Take 10 films with (100) faces. Their surface energy, work function and mean nearest-neighbour distance were worked out with LDA in SIESTA, and that is what the table shows.

| crystal | crystal structure | film | surface energy (J/m²) | work function (eV) | mean nearest-neighbour distance (Å) |
|---|---|---|---|---|---|
| InBi(100) | P4/nmm | 12.2 Å | 0.585 | 4.2 | 3.07 |
| Ca2Au2Pb(100) | P4/mbm | 11.9 Å | 1.155 | 2.8 | 2.90 |
| Ag3Sn(100) | Pmmn | 9.6 Å | 1.006 | 4.7 | 2.88 |
| TiMo(100) | Cmmm | 14.3 Å | 3.015 | 3.3 | 2.58 |
| OsSb2(100) | Pnnm | 8.9 Å | 2.251 | 4.7 | 2.58 |
| InNiAg(100) | I4mm | 9.4 Å | 1.516 | 4.4 | 2.53 |
| WP(100) | Pnma | 11.4 Å | 2.774 | 5.0 | 2.43 |
| FeNi(100) | Pmmn | 3.8 Å | 3.330 | 4.2 | 2.32 |
| NiAs2(100) | Pnnm | 4.7 Å | 1.870 | 4.9 | 2.24 |
| WO2(100) | rutile | 12.3 Å | 2.310 | 6.0 | 1.93 |

On the whole, the larger the mean nearest-neighbour distance, the smaller the work function, as a rule rather than without fail. Compare Ag3Sn(100) with FeNi(100). The mean nearest-neighbour distance is larger for Ag3Sn(100) (2.88 Å against 2.32 Å), but the work function of Ag3Sn(100) is larger (4.7 eV against 4.2 eV). For Ca2Au2Pb(100) and Ag3Sn(100) the mean nearest-neighbour distance barely differs (2.90 Å, 2.88 Å), whereas the work function clearly does (2.8 eV, 4.7 eV). WO2(100) comes out with the largest work function in the table, 6.0 eV, while Ca2Au2Pb(100) has the smallest, 2.8 eV.